Summary of change in volume per atom and distance to the site's neighbours for point defects in crystals that contain oxygen

The table lists the change in volume per atom and distance to the site's neighbours of 12 point defects in crystals that contain oxygen, calculated with PBE+D3 in SIESTA 5.4.2.

| crystal | crystal structure | defect | change in volume (%) | mean distance to neighbours (Å) |
|---|---|---|---|---|
| ZnO | wurtzite | 6.25% Al | -0.10 | 1.821 |
| Mg2Zn3O5 | R3m | 6.67% N | 0.04 | 1.968 |
| Zn2CdO3 | P3m1 | In-doped, cell of 36 atoms | 0.14 | 2.097 |
| GeO2 | P3_221 | 11.1% Al | 0.21 | 1.779 |
| SrCu2O2 | I4_1/amd | 25% N | 0.40 | 1.827 |
| CdO | rock salt | F-doped, cell of 32 atoms | 1.16 | 2.470 |
| MgZn5O6 | P3m1 | 16.7% N | 1.50 | 2.043 |
| SnSiO4 | Cmmm | Sb-doped, cell of 24 atoms | 1.90 | 2.113 |
| NaLiAl2O4 | Pc | Mg-doped, cell of 32 atoms | 2.25 | 2.079 |
| BaSn2PbO6 | Amm2 | 8.33% F | 4.99 | 2.308 |
| GeSnO4 | Cmmm | Sb-doped, cell of 24 atoms | 5.15 | 2.088 |
| MgZn2CdO4 | R3m | 25% P | 9.54 | 2.533 |

MgZn2CdO4 with 25% P had the largest change in volume per atom, 9.54 %, and ZnO with 6.25% Al the smallest, -0.10 %. A larger distance to the site's neighbours tended to go with a larger change in volume per atom. One exception was F-doped CdO: its distance to the site's neighbours was larger than that of Sb-doped GeSnO4 (2.470 Å against 2.088 Å), yet its change in volume per atom was smaller (1.16 % against 5.15 %).